# Computed outward shift of the neighbours and maximum shift of a host atom of nitrogen vacancies in crystals that contain nitrogen

The following outward shift of the neighbours and maximum shift of a host atom values were obtained from tblite calculations with GFN1-xTB. The set comprised 12 nitrogen vacancies in crystals that contain nitrogen.

| crystal | crystal structure | defect | mean outward shift of neighbours (Å) | max. shift of a host atom (Å) |
|---|---|---|---|---|
| HfTi3C2N2 | Pmm2 | N vacancy (site 1 of 2), cell of 31 atoms | -0.006 | 0.026 |
| Ti2CN | P4/mmm | N vacancy, +1% biaxial strain in the (001) plane, cell of 31 atoms | -0.015 | 0.047 |
| Ti2N | P4_2/mnm | N vacancy, cell of 23 atoms | -0.023 | 0.107 |
| Ti3CN2 | P-3m1 | N vacancy, cell of 23 atoms | -0.024 | 0.034 |
| V2N | P-31m | N vacancy (site 1 of 2), cell of 26 atoms | -0.030 | 0.043 |
| Si2GeN4 | P2_1/m | N vacancy (site 3 of 4), cell of 27 atoms | -0.031 | 0.105 |
| Ti8N5 | P-4m2 | N vacancy (site 3 of 4), cell of 25 atoms | -0.034 | 0.093 |
| Ti4CN3 | P4/mmm | N vacancy (site 2 of 2), cell of 31 atoms | -0.047 | 0.060 |
| Si5GeN8 | Pm | N vacancy (site 8 of 8), cell of 27 atoms | -0.061 | 0.117 |
| ZrTi4N5 | I4/m | N vacancy (next to 5 Ti and 1 Zr), cell of 29 atoms | -0.063 | 0.129 |
| TiN | Immm | N vacancy, +1% biaxial strain in the (110) plane, cell of 31 atoms | -0.078 | 0.080 |
| GaN | wurtzite | N vacancy, +3.6% biaxial strain in the (0001) plane, cell of 35 atoms | -0.168 | 0.190 |

Crystals with a larger maximum shift of a host atom generally had a smaller outward shift of the neighbours. The N vacancy in Ti2N and the N vacancy in Ti4CN3 went against this trend. The N vacancy in Ti2N had the larger maximum shift of a host atom of the two (0.107 Å against 0.060 Å), yet its outward shift of the neighbours was larger: -0.023 Å against -0.047 Å. Another departure from the tendency was recorded for the N vacancy in Ti2CN against the N vacancy in Ti3CN2. Although the N vacancy in Ti2CN had the larger maximum shift of a host atom of the two (0.047 Å versus 0.034 Å), its outward shift of the neighbours was larger than that of the N vacancy in Ti3CN2 (-0.015 Å versus -0.024 Å).